For 7 crystals that contain aluminium, the band gaps were calculated with Quantum ESPRESSO at the PBE+D2 level. The results are given in the table. The geometries used were obtained from a preceding relaxation with rev-vdW-DF2. The mean atomic mass was determined from the formula of each crystal, not from the calculations.

<table>
<tr><th>crystal</th><th>band gap (eV)</th><th>mean atomic mass (u)</th></tr>
<tr><td>AlB2N3 (Cmcm)</td><td>2.582</td><td>15</td></tr>
<tr><td>AlBN2 (P-6m2)</td><td>2.323</td><td>16</td></tr>
<tr><td>AlBN2 (Amm2)</td><td>2.570</td><td>16</td></tr>
<tr><td>AlBN2 (P-62m)</td><td>2.570</td><td>16</td></tr>
<tr><td>AlGaBN3 (P3m1)</td><td>0.521</td><td>25</td></tr>
<tr><td>AlBAs2 (Amm2)</td><td>0.000</td><td>47</td></tr>
<tr><td>AlInTeSe (P3m1)</td><td>0.376</td><td>87</td></tr>
</table>

Of all entries, AlB2N3 has the largest band gap and AlBAs2 the smallest, with 2.582 eV and 0.000 eV respectively. Where the mean atomic mass is higher, the band gap is mostly smaller. AlInTeSe goes against this: its mean atomic mass is higher than that of AlBAs2 (87 u against 47 u), yet its band gap is larger (0.376 eV against 0.000 eV).

It is known that PBE+D2 usually underestimates band gaps relative to measurement.